Results for crystals of space group Pmn2_1 that contain nitrogen: volume per atom, lattice parameter c and density

Below you will find volume per atom, lattice parameter c and density of 10 crystals of space group Pmn2_1 that contain nitrogen. The numbers come from SevenNet-l3i5 calculations run in SevenNet 0.13.0. Unlike the other columns, mean atomic mass follows from the chemical formula alone.

```
crystal  volume per atom (Å³)  mean atomic mass (u)   c (Å)  density (g/cm³)
AlBN2                     8.1                 16.45  4.5362            3.354
Al3InN4                  11.8                 31.47  5.2218            4.424
InAlN2                   13.1                 42.45  5.3458            5.370
Ga2AsN                   16.9                 57.09  5.9485            5.615
Zn3MoN4                  12.5                 43.51  5.3639            5.767
In2AsN                   21.6                 79.64  6.3843            6.112
Ga3InN4                  12.7                 47.50  5.3826            6.200
Zn3WN4                   12.6                 54.50  5.3832            7.163
HfTiN                    13.9                 80.12  5.0084            9.555
ZrHfN                    16.0                 94.57  5.3860            9.828
```

The lattice parameter c is largest for In2AsN, at 6.3843 Å, and smallest for AlBN2, at 4.5362 Å. In most cases a larger lattice parameter c goes along with a larger volume per atom.

The trend breaks for Zn3MoN4 and HfTiN. With 5.3639 Å against 5.0084 Å, the lattice parameter c of Zn3MoN4 is larger, while its volume per atom of 12.5 Å³ is smaller than the 13.9 Å³ of HfTiN. Zn3WN4 and InAlN2 do not follow the trend either. The lattice parameter c of Zn3WN4 is larger (5.3832 Å versus 5.3458 Å), while its volume per atom is smaller (12.6 Å³ versus 13.1 Å³ for InAlN2). The 3 crystals that contain aluminium have a mean lattice parameter c of 5.0346 Å, against 5.5510 Å for the rest.